# The effective electron mass and density of crystals of space group Cmc2_1 that contain oxygen

We calculated the effective electron mass and density of 10 crystals of space group Cmc2_1 that contain oxygen using PBEsol as implemented in VASP. The table below collects the values.

\begin{tabular}{lrr}
\hline
crystal & electron mass (mₑ) & density (g/cm³) \\
\hline
Ga2O3 & 0.3 & 4.32 \\
Al4CO4 & 0.4 & 2.72 \\
Al2O3 & 0.4 & 2.55 \\
Li2SnO3 & 0.4 & 4.19 \\
Li2GeO3 & 0.5 & 3.50 \\
Y3AlO6 & 0.5 & 5.04 \\
Cu2SiO3 & 0.7 & 4.77 \\
TaVO4 & 1.4 & 7.18 \\
LaTaO4 & 1.5 & 7.87 \\
ScTaO4 & 2.0 & 6.34 \\
\hline
\end{tabular}

At one end of the range was LaTaO4, with a density of 7.87 g/cm³. At the other was Al2O3, with 2.55 g/cm³. Crystals with a larger effective electron mass mostly had a higher density as well. Not every pair followed this tendency. Al4CO4 had the larger effective electron mass (0.4 mₑ against 0.3 mₑ for Ga2O3), yet its density was lower: 2.72 g/cm³ against 4.32 g/cm³. Averaged over the 3 crystals that contain tantalum, the density came to 7.13 g/cm³. For the others it was 3.87 g/cm³.